The density of states near the Fermi level, mean nearest-neighbour distance and energy above the bulk reported here for 8 sheets that contain selenium are calculated values. They were obtained with VASP 6.6.1, using LDA.

```
crystal	form	DOS within 0.2 eV of the Fermi level (states/eV per atom)	mean nearest-neighbour distance (Å)	energy above the bulk (J/m²)
HfSnSeS3	2 layers	0.1	2.5417	0.2
ZrTeSe	3 layers	0.3	2.7242	0.3
CdSiTe2Se	single layer	0.3	2.7281	0.2
HfSnSe2S2	single layer	0.2	2.5640	0.2
TiSnSe2S2	2 layers	0.2	2.4830	0.2
TaSe2	2 layers	0.8	2.5729	0.2
TiSe2	2 layers	0.3	2.5133	0.3
NbSeO	single layer	1.2	2.2368	0.2
```

With 1.2 states/eV per atom, NbSeO has the highest density of states near the Fermi level of all crystals in the table, whereas the density of states near the Fermi level of HfSnSeS3 is lowest, at 0.1 states/eV per atom. No clear relation between the density of states near the Fermi level and the energy above the bulk is apparent in this table. A mean density of states near the Fermi level of 0.2 states/eV per atom is obtained for the 3 crystals that contain sulfur, compared with 0.6 states/eV per atom for the rest.